# Table of distance to the site's neighbours and change in volume per atom for point defects in crystals that contain silicon

Below are distance to the site's neighbours and change in volume per atom of 12 point defects in crystals that contain silicon. All values were calculated with MACE-MPA-0 using MACE 0.3.16.

```
crystal      crystal structure                      defect  mean distance to neighbours (Å)  change in volume (%)
BaSi2                CdI2 type                    16.7% Na                             3.21                -2.631
ThSi                      Pnma  La-doped, cell of 32 atoms                             3.13                 0.266
TiNiSi                  P4/nmm                     12.5% V                             2.71                -1.144
Co3Pt5Si7Ge                 Pm                    7.14% Al                             2.60                 0.466
SiGeSn2                   P3m1                    12.5% Ga                             2.59                 0.549
SiGe                     P-6m2  Al-doped, cell of 72 atoms                             2.48                 0.416
NiSi                      Pnma                      25% Fe                             2.47                -0.883
LaSi2                 I4_1/amd  Al-doped, cell of 30 atoms                             2.44                 0.659
SiGe5N8                    I-4                     12.5% S                             2.23                 9.449
ZrSiO4                I4_1/amd  Sb-doped, cell of 48 atoms                             2.22                -0.236
SiO2                        P1                    12.5% Bi                             2.16                 0.775
Si3Ge3N8                    R3  Sb-doped, cell of 28 atoms                             2.00                 3.297
```

Of all entries, BaSi2 with 16.7% Na reaches the largest distance to the site's neighbours (3.21 Å), while Sb-doped Si3Ge3N8 has the smallest (2.00 Å). The distance to the site's neighbours and the change in volume per atom tend to move in opposite directions across the table. Compare SiGeSn2 with 12.5% Ga with Sb-doped ZrSiO4: distance to the site's neighbours 2.59 Å and 2.22 Å, change in volume per atom 0.549 % and -0.236 %. Here the larger distance to the site's neighbours comes with the larger change in volume per atom. The distance to the site's neighbours barely differs between SiGe5N8 with 12.5% S (2.23 Å) and Sb-doped ZrSiO4 (2.22 Å). The change in volume per atom does: 9.449 % against -0.236 %.